Calculations with PBE in VASP 6.6.1 were made for 10 crystals of space group C2, and the band gap and volume per atom obtained from them are listed below. Unlike the other columns, the mean atomic mass was not calculated but taken from the chemical formula.

```
crystal   mean atomic mass (u)  band gap (eV)  volume per atom (Å³)
CdHg2Te3                   149           0.77                  34.0
CuSb2                      102           0.00                  23.3
BeTe3                       98           0.00                  29.7
ZnSe4                       76           0.76                  26.0
SeS                         56           1.41                  29.1
Zn3S5                       45           0.00                  20.4
ZnS4                        39           1.57                  22.1
Mg7Te                       37           0.00                  23.5
ZrSi3O8                     25           5.19                  18.3
B3P                         16           0.00                   9.1
```

Between the mean atomic mass and the band gap, no clear relation could be made out for these crystals.